This table gives calculated effective hole mass, effective electron mass, minimum direct gap and minimum optical phonon frequency for 16 crystals that contain sulfur. The method is PBE, and the program is Quantum ESPRESSO 7.5.

| crystal | structure | hole mass (mₑ) | electron mass (mₑ) | minimum direct gap (eV) | min. optical phonon at Γ (cm⁻¹) |
|---|---|---|---|---|---|
| Zn2SeS | P3m1 | 0.3 | 0.134 | 1.394 | 60.6 |
| MgZnSeS | Pmm2 | 0.4 | 0.179 | 1.969 | 80.1 |
| MgZn4S5 | R3m | 0.5 | 0.183 | 2.163 | 43.8 |
| Ca2Zn2SeS3 | P3m1 | 0.5 | 0.224 | 1.578 | 12.3 |
| MgPb2SeS2 | Immm | 0.2 | 0.233 | 1.377 | 38.0 |
| KNaH2S2 | Pm | 1.0 | 0.381 | 2.878 | 53.7 |
| InPS4 | I-4 | 0.9 | 0.419 | 2.443 | 75.9 |
| KNbS3 | R3m | 0.7 | 0.428 | 1.370 | 86.2 |
| ZrSO | P4/nmm | 0.5 | 0.434 | 0.800 | 160.6 |
| CsCu3S2 | P-3m1 | 0.7 | 0.473 | 1.831 | 53.2 |
| NaLiNb2S6 | R3 | 1.2 | 0.606 | 1.075 | 62.7 |
| CaBe2CS | P3m1 | 0.5 | 0.615 | 2.173 | 175.5 |
| LiAgSO4 | P6_3 | 4.6 | 0.620 | 2.789 | −99.0 |
| Rb2S3 | Cmc2_1 | 3.4 | 0.656 | 1.375 | 40.1 |
| LiYSO | P3m1 | 0.9 | 0.818 | 2.636 | 121.5 |
| Y2Te2S | P-6m2 | 0.2 | 0.843 | 1.512 | 39.9 |

Knowing the minimum direct gap of a crystal here says little about its minimum optical phonon frequency.

Negative entries in the table denote imaginary phonon frequencies. Where they occur, the structure is not stable in the form given.